## Carbon-doped crystals, calculated change in volume per atom and gap between filled and empty levels

Using GPAW with PBE, we computed the change in volume per atom and gap between filled and empty levels of 10 carbon-doped crystals. The table gives the values.

```
crystal    crystal structure                                                             defect  change in volume (%)  gap between filled and empty levels (eV)
Al4SbAsP2              P-42m                                          C-doped, cell of 32 atoms                -3.407                                      0.00
GeS                      R3m  C-doped, −3% biaxial strain in the (0001) plane, cell of 32 atoms                 1.039                                      0.00
Ga4InAs5                 R3m                                          C-doped, cell of 30 atoms                -4.333                                      0.00
Si3Ge3N8                Imm2                                          C-doped, cell of 28 atoms                 1.038                                      0.00
SiGe5N8                 R-3m                                          C-doped, cell of 28 atoms                 0.958                                      0.00
Si7Sn                  P-43m                                          C-doped, cell of 32 atoms                -3.707                                      0.17
Si5Ge                   P3m1                                          C-doped, cell of 36 atoms                -3.777                                      0.48
Si5GeN8                   Pm                                          C-doped, cell of 42 atoms                 0.837                                      0.63
BaSi6N8                 Imm2                                          C-doped, cell of 30 atoms                 0.907                                      0.65
Si3N4                  I-43d                                          C-doped, cell of 28 atoms                 1.198                                      0.88
```

For the 7 crystals that contain silicon, the mean gap between filled and empty levels came to 0.40 eV, compared with 0.00 eV for the others. We found no clear connection between the gap between filled and empty levels and the change in volume per atom of these crystals.